Below are 10 crystals that contain magnesium with their formation energies. The values come from RPA@r2SCAN calculations run in VASP. The structures were relaxed with a different method, r2SCAN, before these calculations. Unlike the other columns, the mean atomic mass needs no calculation. The formula fixes it.

| crystal | structure | formation energy (eV/atom) | mean atomic mass (u) |
|---|---|---|---|
| MgWN2 | P6_3/mmc | -1.00 | 59.0 |
| MgZn2Se2S | P3m1 | -0.97 | 57.5 |
| MgSe | NiAs type | -1.51 | 51.6 |
| MgCdS2 | P4/mmm | -1.28 | 50.2 |
| Mg2InN | R-3m | -0.54 | 44.4 |
| MgCdO2 | P4/mmm | -2.01 | 42.2 |
| MgMoN2 | P6_3/mmc | -0.96 | 37.1 |
| MgGa2O4 | spinel | -2.44 | 32.5 |
| MgCrN2 | P6_3/mmc | -0.76 | 26.1 |
| MgP2O6 | C2/m | -2.34 | 20.2 |

Sorted by formation energy, the crystals show no orderly pattern in their mean atomic masses. The formation energy of MgZn2Se2S is -0.97 eV/atom, close to the -0.96 eV/atom of MgMoN2. The mean atomic mass, however, is 57.5 u for MgZn2Se2S and 37.1 u for MgMoN2.